For 8 crystals that contain niobium I give here the shear modulus and density. The values come from my own calculations with MACE-MPA-0, run in MACE.

| crystal | structure | shear modulus (GPa) | density (g/cm³) |
|---|---|---|---|
| Ta3Nb4VC6N2 | Cm | 84.0 | 9.8 |
| Li16TaNbP8O | R3 | 30.1 | 2.5 |
| NbIr | P4/mmm | 104.0 | 14.6 |
| LaNbSi2O8 | I-4m2 | 54.7 | 4.7 |
| NbAl6Mo | Cmmm | 93.9 | 4.8 |
| TaNb4VC2N4 | Cm | 122.2 | 8.7 |
| TaNbCo6 | P4/mmm | 113.6 | 10.7 |
| Ta2Nb2CN3 | C2/m | 162.3 | 11.4 |

Where one crystal has a higher shear modulus than another, its density is usually higher too. The density of TaNb4VC2N4 is lower than that of NbIr (8.7 g/cm³ against 14.6 g/cm³), even though TaNb4VC2N4 has the higher shear modulus (122.2 GPa against 104.0 GPa). The 3 crystals that contain carbon have a mean shear modulus of 122.8 GPa. The others average 79.3 GPa. I cannot tell from these calculations whether every one of these crystals can be made. Some are known only on paper.